The table below lists the maximum atomic spin moment and density of states near the Fermi level of 14 crystals of four elements. I calculated all values with PBE in Quantum ESPRESSO. The geometries were relaxed beforehand, using PBEsol.

| crystal | structure | max. spin moment of an atom (μB) | DOS within 0.2 eV of the Fermi level (states/eV per atom) |
|---|---|---|---|
| InCo3BiS2 | R-3m | 0.31 | 0.47 |
| Mn2Fe2Ni3Pt | Amm2 | 3.07 | 0.92 |
| MnFeCoNi | P4mm | 2.34 | 1.02 |
| ScRuBi2O6 | P4/mmm | 0.67 | 0.34 |
| Tl2OsBr3Cl3 | Fmm2 | 1.06 | 0.49 |
| Mn2CoPdGe2 | P-6m2 | 2.87 | 0.73 |
| HfVCu2O4 | P4/mmm | 1.83 | 0.33 |
| BaCoSeO | Cmcm | 2.15 | 0.53 |
| VMnS2O2 | Pm | 2.52 | 0.49 |
| MnCoNi5Au | Pmmm | 3.03 | 1.12 |
| LiAlCo2O4 | C2/m | 2.46 | 0.41 |
| Mn2CoCuGe2 | P-6m2 | 2.61 | 0.69 |
| HfCrNO | R3m | 0.97 | 0.41 |
| MnFeNiPt | P4mm | 3.35 | 0.71 |

Crystals with a larger maximum atomic spin moment mostly turn out to have a higher density of states near the Fermi level as well. HfVCu2O4 and InCo3BiS2 break the pattern. With 1.83 μB, HfVCu2O4 has the larger maximum atomic spin moment (against 0.31 μB for InCo3BiS2), while its density of states near the Fermi level of 0.33 states/eV per atom is lower than the 0.47 states/eV per atom of InCo3BiS2. The 4 crystals that contain nickel average 0.94 states/eV per atom in density of states near the Fermi level. The remaining ones average 0.49 states/eV per atom.